## A look at formation energy and minimum direct gap across crystals that contain cobalt

Below you'll find the formation energy and minimum direct gap of 7 crystals that contain cobalt. Everything was calculated in Quantum ESPRESSO at the PBEsol level. The mean atomic mass follows directly from the chemical formula, so no calculation was needed for it.

| crystal | structure | formation energy (eV/atom) | mean atomic mass (u) | minimum direct gap (eV) |
|---|---|---|---|---|
| YCoO3 | R-3c | -2.370 | 39 | 0.37 |
| Li2VCo3O8 | R-3m | -1.668 | 26 | 0.24 |
| Li2Co3SbO8 | R-3m | -1.448 | 31 | 0.64 |
| ScCoTe | half-Heusler | -0.820 | 77 | 1.32 |
| NbCoSi | half-Heusler | -0.685 | 60 | 1.14 |
| ZnCo2S4 | spinel | -0.614 | 44 | 0.70 |
| ZrCoBi | half-Heusler | -0.485 | 120 | 1.73 |

The range of minimum direct gap runs from 0.24 eV for Li2VCo3O8 up to 1.73 eV for ZrCoBi. There's a general trend here: the larger the minimum direct gap, the higher the mean atomic mass, more or less. It doesn't hold for Li2Co3SbO8 compared with YCoO3. Its minimum direct gap is larger (0.64 eV against 0.37 eV), yet its mean atomic mass, at 31 u, is lower than that of YCoO3, at 39 u.